**Calculated elastic constant C13 and volume per atom of crystals of four elements**

Each of the 13 crystals of four elements below was calculated with SevenNet-l3i5 in SevenNet, and the table gives the resulting elastic constant C13 and volume per atom.

| crystal | structure | C13 (GPa) | volume per atom (Å³) |
|---|---|---|---|
| Hf2Ta3NbN6 | P-6m2 | 201.63 | 11.12 |
| MnFeNi9Pt | P4mm | 165.59 | 11.36 |
| ZnCuSn2O6 | R3 | 92.39 | 11.82 |
| ScAl2GaN4 | P-42m | 128.65 | 11.89 |
| AlInFe2Co4 | P4/nmm | 178.33 | 12.48 |
| Sr2NbPO6 | P4/mmm | 84.38 | 12.56 |
| NbAlPb2O6 | P4/mmm | 109.64 | 12.69 |
| Al4CoNiPd2 | I4mm | 138.69 | 13.27 |
| Ta4AlGeC2 | P-6m2 | 140.09 | 14.50 |
| CrInFeCu | P4mm | 124.65 | 14.50 |
| K2TaNbS6 | P4/mmm | 38.83 | 23.09 |
| BeCd2Se2S | I-4m2 | 48.61 | 24.20 |
| Al2InSb2As | P3m1 | 34.40 | 30.12 |

No crystal here has a volume per atom above that of Al2InSb2As, which is 30.12 Å³, and none has one below that of Hf2Ta3NbN6, which is 11.12 Å³. Sorting by elastic constant C13 roughly sorts by volume per atom as well, but in the opposite direction. Compare Ta4AlGeC2 and ZnCuSn2O6: the elastic constant C13 is 140.09 GPa for Ta4AlGeC2 and 92.39 GPa for ZnCuSn2O6, while the volume per atom is 14.50 Å³ and 11.82 Å³. So here the higher elastic constant C13 goes with the larger volume per atom.